## Results for crystals that contain vanadium: volume per atom and density

I have now computed volume per atom and density for 14 crystals that contain vanadium with SevenNet-l3i5, running SevenNet, and the results are collected in the following table. The column of mean atomic mass is derived from the formula of each crystal rather than calculated.

| crystal | mean atomic mass (u) | volume per atom (Å³) | density (g/cm³) |
|---|---|---|---|
| MgV2O4 (Cmcm) | 27 | 10.20 | 4.423 |
| TiV3O8 (C2/m) | 27 | 10.42 | 4.363 |
| VAl3N (Pm-3m) | 29 | 12.89 | 3.758 |
| LiVS2 (C2/m) | 31 | 15.22 | 3.327 |
| TiVSi4 (Amm2) | 35 | 13.82 | 4.228 |
| V3WO8 (Cmmm) | 39 | 11.02 | 5.835 |
| Sr4V3O10 (I4/mmm) | 39 | 12.79 | 5.065 |
| TaV3B4 (Imm2) | 47 | 9.73 | 8.044 |
| HfVO4 (P2_1/c) | 49 | 11.51 | 7.058 |
| BaSrV2S6 (P-6m2) | 52 | 21.83 | 3.950 |
| TaVMoC3 (P3m1) | 61 | 10.29 | 9.790 |
| TiV3Pd4Si4 (Pm) | 62 | 14.34 | 7.128 |
| V2CuSe4 (spinel) | 69 | 20.03 | 5.700 |
| Ta5VN6 (P-62m) | 87 | 11.33 | 12.701 |

Broadly, a crystal with a higher density also has a higher mean atomic mass in these results. The trend does not hold for TaV3B4 and V2CuSe4. Although the density of TaV3B4 is higher (8.044 g/cm³ compared with 5.700 g/cm³), its mean atomic mass of 47 u is lower than the 69 u of V2CuSe4. V2CuSe4 is less dense than TaV3B4 even though its atoms are heavier. The reason is that they take up more room: the volume per atom is 20.03 Å³ against 9.73 Å³. Since density is the mean atomic mass divided by the volume per atom, this accounts for the difference. The 3 crystals that contain tantalum have a mean density of 10.178 g/cm³, while the others average 4.985 g/cm³.